The table below collects the longitudinal speed of sound, Young's modulus and formation energy for 7 crystals that contain nickel. Every value comes from a PBEsol calculation carried out in VASP 6.6.1.

| crystal | structure | longitudinal speed of sound (km/s) | Young's modulus (GPa) | formation energy (eV/atom) |
|---|---|---|---|---|
| NbNi3 | I4/mmm | 6.25 | 263 | -0.326 |
| MnCoNi6 | P4/mmm | 6.25 | 272 | -0.033 |
| Ni3Cu | Cu3Au type | 5.95 | 238 | 0.034 |
| InNi2Cu | P4/mmm | 5.19 | 185 | -0.089 |
| Hf4Ni4GeSn3 | P-43m | 4.91 | 215 | -0.702 |
| Y3ScNi4Bi4 | P-43m | 4.30 | 140 | -0.715 |
| LuNi2Sn | Heusler | 4.27 | 128 | -0.544 |

The formation energy is highest for Ni3Cu, with 0.034 eV/atom, and lowest for Y3ScNi4Bi4, with -0.715 eV/atom. Looking at the formation energy and the longitudinal speed of sound side by side, the two tend to increase together: a higher formation energy mostly comes with a higher longitudinal speed of sound. An example that runs the other way is Ni3Cu, whose formation energy of 0.034 eV/atom is higher than the -0.326 eV/atom of NbNi3, while its longitudinal speed of sound, 5.95 km/s, is lower than the 6.25 km/s found for NbNi3.